Calculated work function and net spin moment per atom for films with (100) faces

What follows is a table of 12 films with (100) faces. For each, the work function and net spin moment per atom come from calculations with PBEsol, carried out in SIESTA. The atomic positions and cell shapes come from an earlier relaxation with PBE, a different method from the one used for the values themselves.

| crystal | crystal structure | film | work function (eV) | net moment per atom (μB) |
|---|---|---|---|---|
| MnFeNi2(100) | I-4m2 | 7.1 Å | 4.0 | 2.0 |
| NiPt(100) | C2/m | 4.4 Å | 5.3 | 0.6 |
| NbVO4(100) | Imm2 | 6.0 Å | 4.3 | 0.3 |
| Fe2Ni3(100) | C2/m | 7.2 Å | 4.2 | 1.5 |
| Fe3Ni2(100) | C2/m | 17.4 Å | 4.4 | 1.9 |
| YTiO3(100) | Pnma | 11.4 Å | 3.0 | 0.2 |
| TiVO4(100) | I-4m2 | 3.8 Å | 4.7 | 0.1 |
| FeNi3(100) | I4/mmm | 3.5 Å | 4.5 | 1.3 |
| TiAu3(100) | I4/mmm | 4.3 Å | 5.0 | 0.2 |
| TiTa3NbC5(100) | – | 9 Å, Ti at the surface | 3.7 | 0.1 |
| VO2(100) | P4_2/mnm | 9.2 Å | 5.7 | 0.3 |
| Ta3V2W5(100) | – | 8 Å, V at the surface | 3.1 | 0.4 |

Of the crystals in the table, 4 contain iron. Their mean net spin moment per atom is 1.7 μB, against 0.3 μB for the others. In this table, the net spin moment per atom and the work function show no clear relation to each other.